Crystals of two elements: calculated density and volume per atom

Using VASP with PBEsol+SOC, density and volume per atom were calculated for 10 crystals of two elements. The table gives the results. Mean atomic mass follows from the chemical formula alone and is given for comparison.

```
crystal               mean atomic mass (u)  density (g/cm³)  volume per atom (Å³)
TlBr (CsCl type)                    142.14              7.9                 29.99
ScGa3 (Cu3Au type)                   63.53              6.4                 16.56
BaF2 (fluorite)                      58.44              4.9                 19.63
CdS (wurtzite)                       72.23              4.8                 24.86
CsBr (CsCl type)                    106.41              4.6                 38.12
BaS (rock salt)                      84.70              4.4                 32.19
MnAl3 (Fm-3m)                        33.97              4.1                 13.61
K2Ir (antifluorite)                  90.14              4.1                 36.34
SrCl2 (fluorite)                     52.84              3.2                 27.50
Li2Se (antifluorite)                 30.95              2.9                 17.51
```

Between MnAl3 (13.61 Å³) and CsBr (38.12 Å³) lies the whole spread of volume per atom in this table. The volume per atom mostly follows the mean atomic mass: the higher the one, the larger the other, with some exceptions. TlBr and K2Ir go against this: TlBr has the higher mean atomic mass (142.14 u against 90.14 u), yet its volume per atom is smaller, 29.99 Å³ against 36.34 Å³.